Each of the 8 crystals of space group P-3m1 below is given with its mean nearest-neighbour distance and formation energy. These were calculated with MS1 in VASP.

| crystal | mean nearest-neighbour distance (Å) | formation energy (eV/atom) |
|---|---|---|
| ZrTaC2 | 2.2729 | -0.7135 |
| ZrNbC2 | 2.2830 | -0.7147 |
| SrAg2Te2 | 2.9427 | -0.7821 |
| SrAg2Se2 | 2.8043 | -0.8950 |
| SrAg2S2 | 2.7210 | -0.9101 |
| Bi2O3 | 2.3873 | -1.0651 |
| Mg2TaO3 | 2.0967 | -2.3243 |
| Y2O3 | 2.2737 | -3.7047 |

SrAg2Te2 has the largest mean nearest-neighbour distance in the table, 2.9427 Å. Mg2TaO3 has the smallest mean nearest-neighbour distance, 2.0967 Å. The mean nearest-neighbour distance does not follow the formation energy in any clear way. The mean nearest-neighbour distance grows at every step along SrAg2S2 2.7210 Å, SrAg2Se2 2.8043 Å, SrAg2Te2 2.9427 Å, where one element moves down its group.